**Results for point defects in crystals that contain nitrogen: defect formation energy, density of states near the Fermi level and maximum shift of a host atom**

The table lists defect formation energy, density of states near the Fermi level and maximum shift of a host atom for 18 point defects in crystals that contain nitrogen, calculated with PBEsol in the unnamed code.

| crystal | crystal structure | defect | defect formation energy (eV) | DOS within 0.4 eV of the Fermi level (states/eV per atom) | max. shift of a host atom (Å) |
|---|---|---|---|---|---|
| Ti5NbN6 | C2/m | C interstitial, cell of 37 atoms | 5.4 | 0.394 | 1.3 |
| Ti3CN2 | Immm | Ti vacancy (site 1 of 2), cell of 29 atoms | 5.2 | 0.271 | 0.1 |
| Hf2AlN | P6_3/mmc | N vacancy, cell of 31 atoms | 4.7 | 0.453 | 0.0 |
| Sc4InN3 | P6_3/mmc | N vacancy (site 2 of 2), cell of 47 atoms | 4.6 | 0.316 | 0.1 |
| ZrTiN | Cmmm | N vacancy (next to 4 Ti and 2 Zr), cell of 23 atoms | 4.4 | 0.659 | 0.1 |
| Hf3CN2 | Immm | Hf vacancy (site 1 of 2), cell of 29 atoms | 4.2 | 0.205 | 0.1 |
| ZrTiN2 | P4/mmm | Zr vacancy, cell of 31 atoms | 4.2 | 0.388 | 0.1 |
| Nb2W2CN3 | Pm | N vacancy (site 3 of 3), cell of 23 atoms | 3.4 | 0.306 | 0.1 |
| TaNb3N4 | Imm2 | N vacancy (next to 5 Nb and 1 Ta), cell of 31 atoms | 3.1 | 0.321 | 0.0 |
| ZrHf2NbN4 | Cmmm | N vacancy (next to 4 Hf, 1 Nb and 1 Zr), cell of 31 atoms | 3.1 | 0.345 | 0.1 |
| Ti3Nb2CN4 | Cm | Nb vacancy (next to 2 C and 4 N), cell of 29 atoms | 2.8 | 0.335 | 0.1 |
| Zr2CN | Pmmm | C vacancy, +3% biaxial strain in the (100) plane, cell of 31 atoms | 1.1 | 0.275 | 0.1 |
| Co3CuN | Pm-3m | N vacancy, cell of 34 atoms | 0.8 | 1.162 | 0.1 |
| NbVN2 | P-6 | Nb-on-V antisite (site 2 of 3), cell of 36 atoms | 0.1 | 0.173 | 0.0 |
| TiW2CN2 | P-6m2 | N-on-C antisite, cell of 24 atoms | -0.4 | 0.204 | 0.0 |
| CrW2MoN4 | Cm | W vacancy (site 2 of 2), cell of 23 atoms | -0.5 | 0.444 | 0.1 |
| CrMo3C2N2 | P-6m2 | N-on-C antisite, cell of 32 atoms | -1.1 | 0.410 | 0.0 |
| TiNbCN | C2/m | N-on-C antisite, cell of 32 atoms | -1.5 | 0.352 | 0.0 |

The highest density of states near the Fermi level in the table belongs to the N vacancy in Co3CuN (1.162 states/eV per atom), the lowest to the Nb-on-V antisite in NbVN2 (0.173 states/eV per atom). Density of states near the Fermi level and maximum shift of a host atom show no consistent connection in these data. The C interstitial in Ti5NbN6 and the Zr vacancy in ZrTiN2 have nearly the same density of states near the Fermi level (0.394 states/eV per atom and 0.388 states/eV per atom) but clearly different maximum shifts of a host atom (1.3 Å and 0.1 Å). Each defect is neutral, and the reference for its energy is the pure elements with which atoms are exchanged.